Results for crystals that contain tin: elastic constant C12 and elastic constant C13

For 13 crystals that contain tin, elastic constant C12 and elastic constant C13 were calculated with SevenNet-l3i5+D3(BJ) using SevenNet. The results are given below. Mean atomic mass is given for reference and is fixed by the formula of each crystal.

| crystal | structure | C12 (GPa) | mean atomic mass (u) | C13 (GPa) |
|---|---|---|---|---|
| Cs2SnI4Br2 | I4/mmm | 7.7 | 117 | 9.5 |
| CeCuSnH | P-3m1 | 74.9 | 81 | 70.4 |
| Pt2SnS6 | P-31m | 45.8 | 78 | 22.2 |
| WSnS4 | P-6m2 | 73.8 | 72 | 16.5 |
| Ba2ZrSnO6 | P4/mmm | 78.1 | 58 | 82.4 |
| ZnSnO2 | P4mm | 75.4 | 54 | 7.9 |
| ZnSnO2 | I4mm | 101.4 | 54 | 44.8 |
| HfZn2SnO6 | R3 | 142.2 | 52 | 118.2 |
| NaLaSn2O6 | P4/mmm | 76.1 | 50 | 97.4 |
| TiSnO3 | P4mm | 70.7 | 43 | 43.3 |
| Zn2GeSnO6 | R3 | 153.1 | 42 | 118.7 |
| SiGeSn2O8 | I-4 | 185.1 | 39 | 118.2 |
| Si4SnC5 | R3m | 168.6 | 29 | 102.6 |

Of all entries, Zn2GeSnO6 shows the highest elastic constant C13 (118.7 GPa) and ZnSnO2 (P4mm) the lowest (7.9 GPa). Crystals with a higher elastic constant C12 tend to have a higher elastic constant C13 as well. ZnSnO2 (P4mm) and Pt2SnS6 do not follow this tendency. ZnSnO2 (P4mm) has the higher elastic constant C12 (75.4 GPa against 45.8 GPa), but its elastic constant C13 is lower (7.9 GPa against 22.2 GPa). With almost equal elastic constant C12 values, 74.9 GPa for CeCuSnH and 75.4 GPa for ZnSnO2 (P4mm), the two differ clearly in elastic constant C13: 70.4 GPa against 7.9 GPa.